The following table gives the calculated isotopically pure lattice thermal conductivity at 300 K, maximum zone-centre phonon frequency without LO shift, minimum direct gap and minimum optical phonon frequency for each of 13 crystals that contain indium. All values were obtained with PBEsol in the unnamed code.

| crystal | lattice thermal conductivity at 300 K, single isotopes (W/(m K)) | max. phonon at Γ, no LO shift (cm⁻¹) | minimum direct gap (eV) | min. optical phonon at Γ (cm⁻¹) |
|---|---|---|---|---|
| Al2In3Sb5 (R3m) | 9.6 | 312.3 | 0.2 | 26 |
| Al3GaIn2As6 (P3m1) | 15.2 | 367.4 | 0.3 | 32 |
| ScIn5N6 (P3m1) | 59.7 | 626.5 | 0.3 | 48 |
| Al3Ga2InAs6 (P3m1) | 18.8 | 371.7 | 0.3 | 34 |
| GaIn5AsP5 (Pmm2) | 21.5 | 336.5 | 0.4 | 43 |
| AlInBAs3 (Cm) | 20.5 | 599.0 | 0.4 | 61 |
| AlGa2InP4 (P3m1) | 35.3 | 441.1 | 1.0 | 51 |
| InAlN2 (Pmn2_1) | 64.0 | 718.4 | 1.1 | 101 |
| GaInCdO4 (Imma) | 11.5 | 626.5 | 1.1 | 94 |
| Al3InAs4 (Pmm2) | 20.0 | 369.1 | 1.2 | 59 |
| AlInP2 (Pmn2_1) | 27.0 | 425.5 | 1.5 | 53 |
| Sc2InN3 (C2/c) | 10.4 | 602.1 | 1.5 | 133 |
| Al3InN4 (Amm2) | 80.3 | 734.0 | 1.9 | 130 |

Of the crystals in the table, Al3InN4 has the largest minimum direct gap, at 1.9 eV, and Al2In3Sb5 the smallest, at 0.2 eV. A general tendency may be observed here: the higher the minimum optical phonon frequency, the larger, as a rule, the minimum direct gap. Consider, as a counterexample, InAlN2 and AlInP2. The minimum optical phonon frequency is 101 cm⁻¹ for InAlN2 and 53 cm⁻¹ for AlInP2, whereas the minimum direct gap is 1.1 eV and 1.5 eV, so the minimum direct gap of InAlN2 is smaller despite its higher minimum optical phonon frequency. For the 5 crystals that contain arsenic, the mean minimum direct gap amounts to 0.5 eV, compared with 1.1 eV for the remainder of the table. It should be borne in mind that calculations of this kind do not show whether all of these crystals can be made. Some of them exist only on paper.